**Crystals that contain osmium: density and mean nearest-neighbour distance**

For 11 crystals that contain osmium, the density and mean nearest-neighbour distance were calculated with optB88-vdW using CP2K 2026.2, and the results are given below. The mean atomic mass is taken from the formula rather than from the calculations.

| crystal | mean atomic mass (u) | density (g/cm³) | mean nearest-neighbour distance (Å) |
|---|---|---|---|
| LuOs2Si2 (I4/mmm) | 122 | 12.3 | 2.545 |
| OsO2 (rutile) | 74 | 11.4 | 1.959 |
| YOs2Si2 (I4/mmm) | 105 | 10.4 | 2.557 |
| Ti3RuOs2 (P-3m1) | 104 | 11.7 | 2.675 |
| TiOs (CsCl type) | 119 | 13.3 | 2.679 |
| OsO3 (ReO3 type) | 60 | 7.5 | 1.875 |
| OsS2 (rutile) | 85 | 7.9 | 2.338 |
| YOs2 (P6_3/mmc) | 156 | 14.4 | 2.779 |
| OsSbS (P2_1/c) | 115 | 9.8 | 2.456 |
| OsSi (CsCl type) | 109 | 13.9 | 2.568 |
| OsSe2 (rutile) | 116 | 9.1 | 2.479 |

The mean nearest-neighbour distance and the density tend to rise together: a larger mean nearest-neighbour distance usually goes with a higher density. Compare OsSe2 and OsO2: the mean nearest-neighbour distance is 2.479 Å for OsSe2 and 1.959 Å for OsO2, while the density is 9.1 g/cm³ and 11.4 g/cm³. So the crystal with the larger mean nearest-neighbour distance here has the lower density.